**Crystals of 5 elements: density, minimum optical phonon frequency, mean nearest-neighbour distance and band gap**

For 13 crystals of 5 elements, the density, minimum optical phonon frequency, mean nearest-neighbour distance and band gap were obtained from PBEsol calculations carried out with the unnamed code, and the results are collected in the following table.

| crystal | density (g/cm³) | min. optical phonon at Γ (cm⁻¹) | mean nearest-neighbour distance (Å) | band gap (eV) |
|---|---|---|---|---|
| BaSrZrSnO6 (P4_2/m) | 6.34 | -54.11 | 2.1929 | 4.09 |
| BaSrHfSnO6 (P4/nmm) | 7.38 | -135.55 | 2.2176 | 2.56 |
| BaSrHfTiO6 (P4/nmm) | 6.89 | -231.65 | 2.1468 | 1.85 |
| BaSrHfPbO6 (Pmm2) | 7.98 | -117.33 | 2.2135 | 1.76 |
| ScAlCu2SeS3 (P1) | 3.94 | 63.05 | 2.2971 | 1.51 |
| Y3ScAl4In4N12 (P3m1) | 6.30 | 107.51 | 2.2020 | 1.51 |
| BaLiAgGeSe4 (I-4) | 5.25 | 38.12 | 2.5490 | 0.60 |
| CaCu2SnSe3S (Cm) | 4.76 | 36.04 | 2.4034 | 0.38 |
| MgAg2GeSe2S2 (Fmm2) | 4.73 | 37.32 | 2.3702 | 0.33 |
| Al2GaInBAs5 (R3m) | 4.72 | 37.14 | 2.3631 | 0.00 |
| Ba2MnCu2Se2O2 (I4/mmm) | 6.67 | 37.72 | 2.3876 | 0.00 |
| Ba2NiCu2Se2O2 (I4/mmm) | 6.83 | 63.69 | 2.3413 | 0.00 |
| Ti2Al2NiCu2Pt (P-4m2) | 8.19 | 68.04 | 2.5730 | 0.00 |

A larger mean nearest-neighbour distance is usually accompanied by a smaller band gap in this table. An exception is BaLiAgGeSe4 compared with Ba2NiCu2Se2O2. Its mean nearest-neighbour distance is larger: 2.5490 Å versus 2.3413 Å. Its band gap is larger: 0.60 eV versus 0.00 eV.

For the 4 crystals that contain strontium, the band gap averages 2.56 eV. The other crystals have a mean value of 0.48 eV. With mean nearest-neighbour distances of 2.1929 Å and 2.2020 Å, BaSrZrSnO6 and Y3ScAl4In4N12 are almost alike in this respect, whereas their band gaps, 4.09 eV and 1.51 eV, are clearly apart. By the usual convention, the table reports imaginary phonon frequencies as negative values, so any negative entry marks the structure as unstable in this form. Such calculations leave open whether every crystal listed can be made. Some exist only on paper.